Below are 11 sheets that contain tellurium. The density of states near the Fermi level and layer spacing shown for them are PBE+D3(BJ) results from GPAW.

```
crystal                     form  DOS within 0.2 eV of the Fermi level (states/eV per atom)  layer spacing (Å)
HfTeS2                  2 layers                                                      0.136             9.3780
In2Te3                  2 layers                                                      0.339             9.3586
HfTeSe   turned 180°, Te over Se                                                      0.211             7.0284
ZrTe2       parallel, Te over Zr                                                      0.322             6.8774
HfTeS     turned 180°, Te over S                                                      0.216             6.8600
HfTe2                   2 layers                                                      0.272             6.6113
MoTeSe                  3 layers                                                      0.315             6.5506
PtTe                    2 layers                                                      0.460             6.5485
Pt2TeS                  2 layers                                                      0.522             6.4218
VTeSe                   2 layers                                                      0.544             6.2635
TiTeSe                  2 layers                                                      0.425             6.2597
```

VTeSe has the highest density of states near the Fermi level here, 0.544 states/eV per atom. HfTeS2 has the lowest, 0.136 states/eV per atom. The layer spacing and the density of states near the Fermi level tend to go opposite ways. A larger layer spacing usually comes with a lower density of states near the Fermi level. There can be exceptions. Compare In2Te3 with HfTeS. The layer spacing is 9.3586 Å for In2Te3 and 6.8600 Å for HfTeS. The density of states near the Fermi level is 0.339 states/eV per atom for In2Te3 and 0.216 states/eV per atom for HfTeS. So here the trend breaks, since the density of states near the Fermi level of In2Te3 is higher. Likewise for ZrTe2 compared with HfTe2. The larger layer spacing belongs to ZrTe2, with 6.8774 Å against 6.6113 Å. Its density of states near the Fermi level should then follow the tendency. Instead it is higher, with 0.322 states/eV per atom against 0.272 states/eV per atom for HfTe2. Take the 4 crystals that contain hafnium as one group. Their density of states near the Fermi level averages 0.209 states/eV per atom. Everything else averages 0.418 states/eV per atom. HfTe2 and PtTe almost match in layer spacing: 6.6113 Å against 6.5485 Å. In density of states near the Fermi level they differ clearly: 0.272 states/eV per atom against 0.460 states/eV per atom.